### Bulk modulus, minimum direct gap, shear modulus and Poisson's ratio in a set of crystals that contain selenium

The following table gives the bulk modulus, minimum direct gap, shear modulus and Poisson's ratio for 11 crystals that contain selenium. The values are results of r2SCAN calculations run in VASP 6.6.1.

| crystal | bulk modulus (GPa) | minimum direct gap (eV) | shear modulus (GPa) | Poisson's ratio |
|---|---|---|---|---|
| SrSe (rock salt) | 44.9 | 3.24 | 30 | 0.227 |
| Ca2SeS (P4/mmm) | 54.5 | 2.65 | 38 | 0.219 |
| Sc2AgAsSe2 (I-4m2) | 53.9 | 1.86 | 8 | 0.426 |
| Bi2SeO2 (I4/mmm) | 86.8 | 1.77 | 27 | 0.361 |
| AlCd2AgSe4 (I-42m) | 55.2 | 1.29 | 17 | 0.363 |
| Mg2HgSeS2 (P3m1) | 55.6 | 1.10 | 18 | 0.357 |
| Sn2SeS3 (R-3m) | 43.2 | 1.07 | 28 | 0.233 |
| Cd4Te3Se (P-4m2) | 42.8 | 1.02 | 14 | 0.349 |
| Cd4TeSeS2 (Amm2) | 52.5 | 0.75 | 16 | 0.366 |
| Ca3SiSe (Imma) | 35.3 | 0.71 | 14 | 0.329 |
| Pb6SeS5 (P-3m1) | 56.9 | 0.69 | 32 | 0.265 |

Within this set, the shear modulus shows no evident dependence on the minimum direct gap. Of all crystals listed, SrSe shows the largest minimum direct gap (3.24 eV). At the other end of the range stands Pb6SeS5, with 0.69 eV.